Band gaps across crystals of three elements

The table lists the band gaps of 15 crystals of three elements, calculated with PBEsol in GPAW. We take the crystal structures from an earlier relaxation with PBE. We obtain the mean atomic mass from the formula, not from the calculations. Band gaps calculated with PBEsol are usually smaller than measured ones.

<table>
<tr><th>crystal</th><th>mean atomic mass (u)</th><th>band gap (eV)</th></tr>
<tr><td>Li6ZnO4 (P4_2/nmc)</td><td>16</td><td>3.49</td></tr>
<tr><td>ScPO4 (I-4)</td><td>23</td><td>5.09</td></tr>
<tr><td>ZnSiN2 (P3m1)</td><td>30</td><td>0.64</td></tr>
<tr><td>Al3InN4 (Pm)</td><td>31</td><td>1.96</td></tr>
<tr><td>Ti3SnO8 (P3m1)</td><td>33</td><td>3.33</td></tr>
<tr><td>FeI3O9 (P6_3)</td><td>45</td><td>0.68</td></tr>
<tr><td>HfTi3S8 (Cmmm)</td><td>48</td><td>0.00</td></tr>
<tr><td>Cu2SeO (P-4m2)</td><td>56</td><td>0.00</td></tr>
<tr><td>Hf2TiO6 (Immm)</td><td>56</td><td>1.61</td></tr>
<tr><td>TiTaAl4 (F222)</td><td>56</td><td>0.00</td></tr>
<tr><td>TaNbS5 (I4mm)</td><td>62</td><td>0.00</td></tr>
<tr><td>KFe2Se3 (Cmcm)</td><td>65</td><td>0.00</td></tr>
<tr><td>GePSe3 (P2_1/c)</td><td>68</td><td>1.33</td></tr>
<tr><td>Fe3Co2Pt (P2/m)</td><td>80</td><td>0.00</td></tr>
<tr><td>ZnTlAg6 (P4/mmm)</td><td>115</td><td>0.00</td></tr>
</table>

Crystals that contain oxygen (6 of them) reach a mean band gap of 2.37 eV, against 0.44 eV for the rest. The table shows a tendency for the mean atomic mass to decrease as the band gap increases. GePSe3 and HfTi3S8 go against this tendency: GePSe3 has the larger band gap (1.33 eV against 0.00 eV), yet its mean atomic mass is higher (68 u against 48 u).